Values of extinction coefficient at 589 nm, extinction coefficient at 193 nm, median optical transition energy and onset of strong absorption are given for 6 crystals that contain silicon. They were obtained from r2SCAN+D3(BJ) calculations run in VASP.

| crystal | extinction coefficient at 589 nm | extinction coefficient at 193 nm | median optical transition energy (eV) | onset of absorption above 10 per μm (eV) |
|---|---|---|---|---|
| SiSbTe3 (R-3) | 1.865 | 2.091 | 2.7 | 1.4 |
| SiSbTe2S (P1) | 1.637 | 1.950 | 3.0 | 1.6 |
| Si2Sb2TeS5 (P1) | 0.680 | 1.677 | 3.8 | 1.9 |
| SiSbS3 (R-3) | 0.450 | 1.448 | 4.2 | 2.1 |
| SiS2 (CdI2 type) | 0.000 | 1.898 | 6.9 | 4.1 |
| SiO2 (CdI2 type) | 0.000 | 0.000 | 15.3 | 8.7 |

SiO2 has the highest onset of strong absorption in the table, 8.7 eV. The lowest is that of SiSbTe3, 1.4 eV. The ranking by median optical transition energy and the ranking by onset of strong absorption coincide without exception.